The values of density, volume per atom and band gap shown here for 11 crystals that contain tin were obtained from calculations with LDA+SOC, run in VASP 6.6.1.

```json
[
  {"crystal": "SnS2", "structure": "CdI2 type", "density (g/cm³)": 4.7, "volume per atom (Å³)": 21.7, "band gap (eV)": 1.04},
  {"crystal": "SnS2", "structure": "P4_2/nmc", "density (g/cm³)": 4.2, "volume per atom (Å³)": 24.0, "band gap (eV)": 0.67},
  {"crystal": "SiSn", "structure": "P6_3mc", "density (g/cm³)": 4.6, "volume per atom (Å³)": 26.7, "band gap (eV)": 0.23},
  {"crystal": "SnS", "structure": "rock salt", "density (g/cm³)": 5.4, "volume per atom (Å³)": 23.1, "band gap (eV)": 0.21},
  {"crystal": "SnSe", "structure": "rock salt", "density (g/cm³)": 6.4, "volume per atom (Å³)": 25.7, "band gap (eV)": 0.21},
  {"crystal": "SnTe", "structure": "R3m", "density (g/cm³)": 6.7, "volume per atom (Å³)": 30.5, "band gap (eV)": 0.20},
  {"crystal": "MgSnSb2", "structure": "R3m", "density (g/cm³)": 4.8, "volume per atom (Å³)": 33.5, "band gap (eV)": 0.00},
  {"crystal": "AgSn2", "structure": "R-3m", "density (g/cm³)": 7.9, "volume per atom (Å³)": 24.1, "band gap (eV)": 0.00},
  {"crystal": "CuSn2", "structure": "fluorite", "density (g/cm³)": 7.9, "volume per atom (Å³)": 21.2, "band gap (eV)": 0.00},
  {"crystal": "MgSnBi2", "structure": "R3m", "density (g/cm³)": 6.5, "volume per atom (Å³)": 35.9, "band gap (eV)": 0.00},
  {"crystal": "AuSn2", "structure": "R-3m", "density (g/cm³)": 10.0, "volume per atom (Å³)": 24.0, "band gap (eV)": 0.00}
]
```

On the whole, band gap and density move in opposite directions here: where the band gap is larger, the density is mostly lower. The tendency does not hold for SnTe and MgSnSb2. Although the band gap of SnTe is larger (0.20 eV compared with 0.00 eV), its density of 6.7 g/cm³ is higher than the 4.8 g/cm³ of MgSnSb2. The 3 crystals that contain sulfur have a mean density of 4.8 g/cm³, compared with 6.8 g/cm³ for the others. Among these crystals, AuSn2 has the highest density, 10.0 g/cm³, and SnS2 (P4_2/nmc) has the lowest, 4.2 g/cm³.